# Shear modulus, minimum optical phonon frequency, formation energy and Poisson's ratio across crystals of space group Pmn2_1

For 8 crystals of space group Pmn2_1, the shear modulus, minimum optical phonon frequency, formation energy and Poisson's ratio below were calculated with MACE-MPA-0 in MACE.

\begin{tabular}{lrrrr}
\hline
crystal & shear modulus (GPa) & min. optical phonon at Γ (cm⁻¹) & formation energy (eV/atom) & Poisson's ratio \\
\hline
Al2PCl & 6.4 & 43 & -0.6278 & 0.36 \\
ZrRuN & 47.5 & 86 & -0.6436 & 0.37 \\
PtIrGe2 & 61.8 & 54 & -0.4228 & 0.33 \\
VCoAs2 & 69.8 & 104 & -0.3423 & 0.27 \\
CoIrSiGe & 78.5 & 86 & -0.4462 & 0.30 \\
TaIr2MoSi2 & 91.3 & 64 & -0.6811 & 0.35 \\
MnRuP2 & 104.1 & 111 & -0.6252 & 0.27 \\
Mo2AsP & 114.0 & 121 & -0.4438 & 0.27 \\
\hline
\end{tabular}

Where the Poisson's ratio is higher, the minimum optical phonon frequency is mostly lower. One exception: ZrRuN has a higher Poisson's ratio than PtIrGe2 (0.37 against 0.33), while its minimum optical phonon frequency is higher (86 cm⁻¹ against 54 cm⁻¹). Averaged over the 3 crystals that contain iridium, the minimum optical phonon frequency is 68 cm⁻¹. The remaining crystals average 93 cm⁻¹.